**Calculated energy above the bulk, layer spacing, band gap and electron affinity of sheets that contain chlorine**

The table lists the energy above the bulk, layer spacing, band gap and electron affinity of 6 sheets that contain chlorine. All values were calculated with vdW-DF-cx in SIESTA.

| crystal | form | energy above the bulk (J/m²) | layer spacing (Å) | band gap (eV) | electron affinity (eV) |
|---|---|---|---|---|---|
| ZrNCl | 2 layers | 0.27 | 9.26 | 1.746 | 4.9 |
| YCl3 | 2 layers | 0.21 | 6.03 | 4.717 | 3.5 |
| AlCl3 | 2 layers | 0.27 | 5.85 | 5.165 | 2.6 |
| CdCl2 | 2 layers | 0.30 | 5.84 | 3.923 | 4.0 |
| CrCl3 | 2 layers | 0.33 | 5.71 | 1.671 | 4.8 |
| ZnCl2 | 5 layers | 0.26 | 5.38 | 3.939 | 3.8 |

ZrNCl has the largest electron affinity, with 4.9 eV. AlCl3 has the smallest, with 2.6 eV. The band gap and the electron affinity tend to move in opposite directions. There may be exceptions. Not every pair follows the trend. For ZrNCl, the band gap is 1.746 eV and the electron affinity is 4.9 eV. For CrCl3, they are 1.671 eV and 4.8 eV. So ZrNCl has the larger band gap but the larger electron affinity.